For this exercise, 12 crystals of space group C2/c were calculated with PBEsol in the unnamed code, and the table gives their volume per atom, density and effective hole mass. Unlike the other columns, the mean atomic mass comes straight from the formula and not from the calculations.

<table>
<tr><th>crystal</th><th>volume per atom (Å³)</th><th>mean atomic mass (u)</th><th>density (g/cm³)</th><th>hole mass (mₑ)</th></tr>
<tr><td>Sr3Si2Sb4</td><td>31.57</td><td>89.56</td><td>4.710</td><td>0.276</td></tr>
<tr><td>Sr3Si2As4</td><td>26.29</td><td>68.75</td><td>4.342</td><td>0.344</td></tr>
<tr><td>Cd2As3I</td><td>26.19</td><td>96.08</td><td>6.091</td><td>0.502</td></tr>
<tr><td>Sr3Si2P4</td><td>24.35</td><td>49.21</td><td>3.356</td><td>1.712</td></tr>
<tr><td>KAgGeO3</td><td>15.25</td><td>44.60</td><td>4.857</td><td>1.026</td></tr>
<tr><td>VAg3O4</td><td>14.01</td><td>54.82</td><td>6.496</td><td>1.097</td></tr>
<tr><td>Ca2In2O5</td><td>13.56</td><td>43.31</td><td>5.304</td><td>0.684</td></tr>
<tr><td>Lu3InN4</td><td>12.97</td><td>86.97</td><td>11.132</td><td>0.435</td></tr>
<tr><td>CaCdSi2O6</td><td>12.15</td><td>30.47</td><td>4.162</td><td>2.215</td></tr>
<tr><td>Ta2O5</td><td>11.97</td><td>63.13</td><td>8.761</td><td>3.875</td></tr>
<tr><td>MgTeH2O5</td><td>11.81</td><td>25.99</td><td>3.654</td><td>2.682</td></tr>
<tr><td>CaZnSi2O6</td><td>11.08</td><td>25.76</td><td>3.860</td><td>2.394</td></tr>
</table>

If we order the crystals by effective hole mass, the volume per atom mostly falls along the list. Check Sr3Si2P4 and Lu3InN4 for yourself. Sr3Si2P4 has the larger effective hole mass (1.712 mₑ, against 0.435 mₑ for Lu3InN4), yet its volume per atom (24.35 Å³) is larger than that of Lu3InN4 (12.97 Å³). Comparing Ta2O5 with CaZnSi2O6 gives a further exception. With an effective hole mass of 3.875 mₑ, Ta2O5 lies above CaZnSi2O6 at 2.394 mₑ, so Ta2O5 has the larger effective hole mass. Even so, its volume per atom of 11.97 Å³ is larger than the 11.08 Å³ found for CaZnSi2O6. Looking down the effective hole mass column, the largest value belongs to Ta2O5 (3.875 mₑ) and the smallest to Sr3Si2Sb4 (0.276 mₑ). Consider Sr3Si2P4 1.712 mₑ, Sr3Si2As4 0.344 mₑ, Sr3Si2Sb4 0.276 mₑ. Here a single element moves down its group, and the effective hole mass becomes smaller at each step.